**Calculated change in volume per atom, substitution energy and distance to the site's neighbours of niobium-doped crystals that contain selenium**

Using the unnamed code with PBE+D3(BJ), we computed the change in volume per atom, substitution energy and distance to the site's neighbours for a set of 9 niobium-doped crystals that contain selenium, listed in the table that follows.

```
crystal     crystal structure                      defect  change in volume (%)  substitution energy (eV)  mean distance to neighbours (Å)
WTeSe                      Cm  Nb-doped, cell of 24 atoms                   0.6                     -0.84                            2.713
Hf2TiSe6                P-3m1  Nb-doped, cell of 36 atoms                   0.2                      1.00                            2.614
Hf3TiSe3S5               P3m1  Nb-doped, cell of 48 atoms                  -0.1                      1.00                            2.552
TaWSe3S                  P3m1  Nb-doped, cell of 24 atoms                  -0.1                     -0.07                            2.525
W2Se3S                   P3m1  Nb-doped, cell of 24 atoms                   0.5                     -0.93                            2.507
HfTaSeS3                 P3m1  Nb-doped, cell of 24 atoms                  -2.3                      1.75                            2.479
MoSeS                   P-6m2  Nb-doped, cell of 24 atoms                   0.4                     -0.79                            2.447
WMoSeS3                  P3m1  Nb-doped, cell of 24 atoms                   0.3                     -0.82                            2.444
W4SeS7                   P3m1  Nb-doped, cell of 48 atoms                   0.1                     -0.73                            2.436
```

The highest substitution energy belongs to Nb-doped HfTaSeS3 and the lowest substitution energy to Nb-doped W2Se3S, with 1.75 eV and -0.93 eV respectively. There is a general tendency for a higher substitution energy to come with a smaller change in volume per atom, with some exceptions. Not every crystal fits, though. Nb-doped Hf2TiSe6 has a substitution energy of 1.00 eV against -0.07 eV for Nb-doped TaWSe3S, but its change in volume per atom, at 0.2 %, is larger than the -0.1 % of Nb-doped TaWSe3S. The mean substitution energy is 1.25 eV among the 3 crystals that contain hafnium and -0.70 eV among the rest. Defect energies are for neutral defects, with atoms exchanged with the pure elements.